# Crystals that contain yttrium: mean nearest-neighbour distance and band gap

The calculations cover 11 crystals that contain yttrium. They were run with PBE in VASP. The table collects the resulting mean nearest-neighbour distance and band gap. Note the difference in origin: the mean atomic mass is set by the formula, while the other values are calculated.

```
crystal      structure  mean atomic mass (u)  mean nearest-neighbour distance (Å)  band gap (eV)
YScF6            P-3m1                  31.0                                2.173            5.7
LaLu2YO6            Pm                  67.4                                2.253            3.5
YSc2AlIn2N6         Cm                  43.3                                2.061            1.7
Y2Sc3Al3N8          Cm                  31.6                                2.079            0.9
Y3Al3NiPd2         P-6                  68.8                                2.743            0.0
Y2Sc3InP6           Cm                  51.1                                2.701            0.0
PrYH6           P4/mmm                  29.5                                2.264            0.0
YZn5            P6/mmm                  69.3                                2.682            0.0
YScCoNi         Pmc2_1                  62.9                                2.582            0.0
Y3Al3Ni2Pd         P-6                  63.5                                2.708            0.0
GdYO2              R3m                  69.5                                2.286            0.0
```

Crystals with a larger mean nearest-neighbour distance mostly have a smaller band gap. This is a tendency, not a strict rule. One exception is YScF6 against YSc2AlIn2N6. YScF6 has the larger mean nearest-neighbour distance (2.173 Å against 2.061 Å). Yet its band gap is larger: 5.7 eV against 1.7 eV. The mean nearest-neighbour distance is largest for Y3Al3NiPd2 (2.743 Å). It is smallest for YSc2AlIn2N6 (2.061 Å).